Calculated outward shift of the neighbours and maximum gap near the Fermi level of point defects in crystals that contain molybdenum

Using LDA in CP2K 2026.2, we calculate the outward shift of the neighbours and maximum gap near the Fermi level for each of 8 point defects in crystals that contain molybdenum. The table shows the values.

| crystal | crystal structure | defect | mean outward shift of neighbours (Å) | max. gap near the Fermi level (eV) |
|---|---|---|---|---|
| Mo4Se7S | Pm | S-on-Se antisite (site 4 of 7), cell of 24 atoms | -0.03 | 0.74 |
| MoTe4Br | – | Te vacancy (site 1 of 4), sheet, cell of 35 atoms | -0.23 | 0.69 |
| MoTeSe | P-6m2 | Se-on-Te antisite, cell of 24 atoms | -0.04 | 0.58 |
| Mo4Te2Se5S | Pm | Se-on-Te antisite (site 2 of 2), cell of 24 atoms | -0.03 | 0.53 |
| MoTe2 | – | Mo vacancy, sheet, cell of 35 atoms | -0.11 | 0.48 |
| Mo2TeSe3 | P3m1 | Te-on-Se antisite (site 3 of 3), cell of 24 atoms | 0.05 | 0.44 |
| Mo2TeSe2S | P3m1 | Te-on-Se antisite (site 1 of 2), cell of 24 atoms | 0.05 | 0.38 |
| MoSeS | P-6m2 | Se-on-Mo antisite (next to 6 S), +0.8% biaxial strain in the (0001) plane, cell of 24 atoms | 0.09 | 0.30 |

Of all entries, the Se-on-Mo antisite in MoSeS shows the largest outward shift of the neighbours (0.09 Å) and the Te vacancy in MoTe4Br the smallest outward shift of the neighbours (-0.23 Å). Crystals with a larger maximum gap near the Fermi level mostly have a smaller outward shift of the neighbours.

The S-on-Se antisite in Mo4Se7S and the Mo vacancy in MoTe2 go against this tendency. The maximum gap near the Fermi level of the S-on-Se antisite in Mo4Se7S is larger (0.74 eV against 0.48 eV), yet its outward shift of the neighbours is larger (-0.03 Å against -0.11 Å). The 4 crystals that contain sulfur have a mean outward shift of the neighbours of 0.02 Å, the others one of -0.08 Å.